Density of states near the Fermi level and change in volume per atom for chlorine-doped crystals

Listed below are 9 chlorine-doped crystals with their density of states near the Fermi level and change in volume per atom. All values were calculated with PBE+D3(BJ), using VASP 6.6.1.

| crystal | crystal structure | defect | DOS within 0.4 eV of the Fermi level (states/eV per atom) | change in volume (%) |
|---|---|---|---|---|
| TaMoSe2S2 | P-6m2 | Cl-doped, −3% biaxial strain in the (0001) plane, cell of 24 atoms | 0.574 | −0.74 |
| TaSe2 | P6_3/mmc | Cl-doped, cell of 24 atoms | 0.563 | −0.36 |
| HfWTe2S2 | P-6m2 | Cl-doped, cell of 24 atoms | 0.381 | 0.15 |
| VWS4 | P-6m2 | Cl-doped, cell of 24 atoms | 0.321 | 0.18 |
| Pt2TeSe2S | P3m1 | Cl-doped, cell of 24 atoms | 0.319 | 1.68 |
| Pt3Se5S | P3m1 | Cl-doped, cell of 36 atoms | 0.289 | 1.13 |
| TaMoSe3S | P3m1 | Cl-doped, cell of 24 atoms | 0.270 | 0.43 |
| Pt3Se4S2 | P-3m1 | Cl-doped, cell of 36 atoms | 0.266 | 0.54 |
| SnO | P4/nmm | Cl-doped, cell of 32 atoms | 0.072 | 1.54 |

As a rule, though with exceptions, a crystal with a higher density of states near the Fermi level here has a smaller change in volume per atom. Cl-doped Pt2TeSe2S and Cl-doped Pt3Se4S2 are an exception. The density of states near the Fermi level of Cl-doped Pt2TeSe2S, 0.319 states/eV per atom, exceeds that of Cl-doped Pt3Se4S2, 0.266 states/eV per atom, yet the change in volume per atom of Cl-doped Pt2TeSe2S is larger: 1.68 % against 0.54 %.

Among the crystals, the 3 that contain tantalum average 0.469 states/eV per atom in density of states near the Fermi level. The others average 0.275 states/eV per atom. Cl-doped VWS4 and Cl-doped Pt2TeSe2S have nearly the same density of states near the Fermi level (0.321 states/eV per atom and 0.319 states/eV per atom) but clearly different change in volume per atom: 0.18 % against 1.68 %. The density of states near the Fermi level ranges from 0.072 states/eV per atom for Cl-doped SnO to 0.574 states/eV per atom for Cl-doped TaMoSe2S2.